We report calculated effective electron mass and volume per atom for 16 crystals that contain caesium. Calculations used PBE+D3(BJ) in CP2K 2026.2.

| crystal | electron mass (mₑ) | volume per atom (Å³) |
|---|---|---|
| Cs2Pb2Br3Cl3 (Fmmm) | 0.227 | 39.03 |
| Cs2Pb2BrCl5 (I4/mmm) | 0.246 | 37.26 |
| CsCdIF2 (Pmmm) | 0.350 | 27.31 |
| Cs2LiAgCl4 (P4mm) | 0.401 | 30.29 |
| Cs5KTe2H2 (I4/mmm) | 0.410 | 39.24 |
| CsRbSr2Cl6 (Amm2) | 0.420 | 33.03 |
| CsCaH3 (cubic perovskite) | 0.452 | 19.17 |
| CsCaF3 (cubic perovskite) | 0.455 | 18.98 |
| Cs3KF4 (Pm-3m) | 0.459 | 26.42 |
| CsPbIF2 (Pmmm) | 0.478 | 31.41 |
| CsO (Immm) | 0.485 | 26.60 |
| CsK3F4 (Pm-3m) | 0.526 | 22.04 |
| CsRbO2 (Imm2) | 0.555 | 24.71 |
| CsAsH2O4 (P2_1) | 0.589 | 16.51 |
| CsSbH2O4 (P2_1) | 0.642 | 18.00 |
| CsRbGeF6 (F-43m) | 0.699 | 19.59 |

- The largest volume per atom is found for Cs5KTe2H2, the smallest volume per atom for CsAsH2O4.
- The data show a general trend of volume per atom falling with increasing effective electron mass.
- For CsO and CsCaH3 the trend does not hold: CsO has the larger effective electron mass (0.485 mₑ, 0.452 mₑ for CsCaH3), and its volume per atom of 26.60 Å³ is larger than the 19.17 Å³ of CsCaH3.
- For the subset of 3 crystals that contain lead, the mean volume per atom is 35.90 Å³. For the remaining crystals it is 24.76 Å³.